Here we compare net spin moment per atom and volume per atom for 17 crystals that contain manganese. The values come from calculations with PBE+U, run in VASP. Mean atomic mass needs no calculation. The formula alone gives it.

```
crystal       structure  mean atomic mass (u)  net moment per atom (μB)  volume per atom (Å³)
MnCdSe2              Cm                  81.3                      0.00                  28.4
Rb4MnO3             P-1                  55.6                      0.00                  25.3
K6Mn2O5        P4_2/mnm                  32.7                      0.00                  22.1
Rb3MnAgO4          C2/c                  53.7                      0.00                  21.5
Cs2RbMn3F9     P6_3/mmc                  45.8                      0.00                  17.4
MnTlF5             Pnma                  50.6                      0.00                  16.3
Ba3MnPdO6          R-3c                  60.8                      0.46                  15.9
Ba3Sr2Mn5O14      P-3m1                  45.2                      0.71                  14.3
Na2MnPdF7          Imma                  30.9                      0.35                  14.2
LaMnSbO6          P-31c                  45.7                      0.33                  13.6
YMn2BiO6             R3                  50.4                      0.80                  13.2
Mn2CrInO5      P6_3/mmc                  39.6                      1.44                  13.1
Mn3FeBi4O12          R3                  62.4                      0.35                  12.9
Sr3Mn2CrO9          R3m                  37.9                      0.13                  12.5
VMnO3F             Cmcm                  28.8                      0.83                  11.4
Na2MnO3            C2/m                  24.8                      0.50                  10.9
Mn6O11F            Amm2                  29.1                      1.06                  10.0
```

Split the table in two. The 3 crystals that contain rubidium average 0.00 μB in net spin moment per atom, the others 0.50 μB. Crystals with a larger net spin moment per atom mostly have a smaller volume per atom. The trend is not strict. Not every crystal fits. Ba3Sr2Mn5O14 has a larger net spin moment per atom than Sr3Mn2CrO9 (0.71 μB against 0.13 μB), but a larger volume per atom (14.3 Å³ against 12.5 Å³). The same happens with Mn2CrInO5 and Na2MnO3. Here Mn2CrInO5 has a larger net spin moment per atom (1.44 μB, compared with 0.50 μB for Na2MnO3). Its volume per atom, however, is larger. The values are 13.1 Å³ for Mn2CrInO5 and 10.9 Å³ for Na2MnO3.